**Calculated density, formation energy and volume per atom for crystals of space group P-3m1**

What follows is a table of 11 crystals of space group P-3m1. The density, formation energy and volume per atom in it were calculated at the PBEsol level with Quantum ESPRESSO.

| crystal | density (g/cm³) | formation energy (eV/atom) | volume per atom (Å³) |
|---|---|---|---|
| Ba3HfSn2O9 | 7.607 | −2.68 | 14.1 |
| Ba3ZrSn2O9 | 6.869 | −2.66 | 14.3 |
| Ba3TiSn2O9 | 6.871 | −2.59 | 13.6 |
| Hf2TiCN2 | 11.178 | −1.63 | 11.0 |
| AlInCu2O4 | 5.918 | −1.55 | 11.7 |
| ZrNb2N3 | 8.113 | −1.46 | 10.9 |
| Bi2O3 | 10.186 | −1.17 | 15.2 |
| Al3Pt2 | 9.868 | −0.99 | 15.9 |
| Sn3SeS2 | 5.660 | −0.46 | 24.4 |
| Y3InAg2 | 6.936 | −0.42 | 23.8 |
| In6Au2Sn | 8.739 | −0.14 | 25.4 |

The formation energy ranges from −2.68 eV/atom for Ba3HfSn2O9 up to −0.14 eV/atom for In6Au2Sn. Looking down the columns, crystals with a larger volume per atom usually also show a higher formation energy. For Ba3HfSn2O9 and ZrNb2N3, the volume per atom is 14.1 Å³ and 10.9 Å³, and the formation energy is −2.68 eV/atom and −1.46 eV/atom. Here the crystal with the larger volume per atom has the lower formation energy, against the tendency. Ba3ZrSn2O9 and AlInCu2O4 are also an exception. The volume per atom of Ba3ZrSn2O9 (14.3 Å³) is larger than that of AlInCu2O4 (11.7 Å³), and still the formation energy of Ba3ZrSn2O9 (−2.66 eV/atom) is lower than the −1.55 eV/atom of AlInCu2O4.

A word of caution: this kind of calculation says nothing about whether each crystal can actually be made, and some are known only on paper.